Formation energy, volume per atom and elastic constant C33 of crystals of four elements

Each row is one of 15 crystals of four elements. The columns give the formation energy, volume per atom and elastic constant C33. These were calculated in SevenNet with SevenNet-0.

| crystal | structure | formation energy (eV/atom) | volume per atom (Å³) | C33 (GPa) |
|---|---|---|---|---|
| InNi2CuBi | P3m1 | 0.01 | 17.4 | 66.49 |
| B8AsP3N4 | R3m | −0.25 | 8.9 | 453.30 |
| TiW2CN2 | P-6m2 | −0.54 | 10.3 | 713.50 |
| CaZn6CdS8 | P-42m | −0.89 | 22.2 | 81.05 |
| Li2ZnSnS4 | I-4 | −0.91 | 21.9 | 54.96 |
| HfV3CN3 | P4mm | −1.04 | 9.8 | 304.54 |
| Ti4Ga2CN | P-3m1 | −1.05 | 13.5 | 230.23 |
| Zn2In2CdO6 | R3m | −1.40 | 14.0 | 189.06 |
| Mg2Zn3Cd3O8 | P3m1 | −1.57 | 14.0 | 174.66 |
| KMg4AsO3 | P-6m2 | −1.69 | 19.3 | 45.83 |
| Sr3Ru2SnO9 | P4/mmm | −1.91 | 13.1 | 251.02 |
| CsNaPb2F6 | R3 | −2.47 | 20.8 | 35.50 |
| LuAlGa2O6 | R3 | −2.58 | 10.5 | 258.30 |
| BaSrNb2O6 | P4/mmm | −2.80 | 14.0 | 301.37 |
| Ba2TaAlO6 | P4/mmm | −2.99 | 13.2 | 200.71 |

The elastic constant C33 is highest for TiW2CN2 (713.50 GPa) and lowest for CsNaPb2F6 (35.50 GPa). Crystals with a larger volume per atom mostly have a lower elastic constant C33. One exception is CaZn6CdS8. It has a larger volume per atom than KMg4AsO3 (22.2 Å³ against 19.3 Å³), but a higher elastic constant C33 (81.05 GPa against 45.83 GPa). TiW2CN2 and LuAlGa2O6 have nearly the same volume per atom, 10.3 Å³ and 10.5 Å³. Their elastic constant C33 differs clearly: 713.50 GPa against 258.30 GPa.